Crystals that contain selenium compared by effective electron mass, elastic constant C13 and Debye temperature

Below are calculated values of effective electron mass, elastic constant C13 and Debye temperature for 10 crystals that contain selenium. The calculations used r2SCAN in GPAW.

```
crystal             electron mass (mₑ)  C13 (GPa)  elastic Debye temperature (K)
ZnCdSe2 (P-4m2)                   0.11      49.82                            224
MgSe (wurtzite)                   0.22      34.93                            259
Cd2SeS (R3m)                      0.12      39.99                            198
Mg2AlCuSe4 (I-42m)                0.18      49.77                            273
GaAgSe2 (I-42d)                   0.10      50.87                            190
CdSe (wurtzite)                   0.10      37.43                            181
Ga2GeSe (I-42d)                   0.05      43.94                            305
CsKMgSe2 (P-4m2)                  0.32      17.37                            164
ZnIn2Se4 (P-42m)                  0.14      32.04                            222
NaGaSe2 (I-42d)                   0.24      27.93                            169
```

The highest elastic constant C13 here is 50.87 GPa, for GaAgSe2. The lowest is 17.37 GPa, for CsKMgSe2. Where the effective electron mass is larger, the elastic constant C13 is mostly lower. Mg2AlCuSe4 and CdSe do not fit the tendency. The effective electron mass is 0.18 mₑ for Mg2AlCuSe4 and 0.10 mₑ for CdSe. The elastic constant C13 is 49.77 GPa for Mg2AlCuSe4 and 37.43 GPa for CdSe, so the elastic constant C13 of Mg2AlCuSe4 is higher.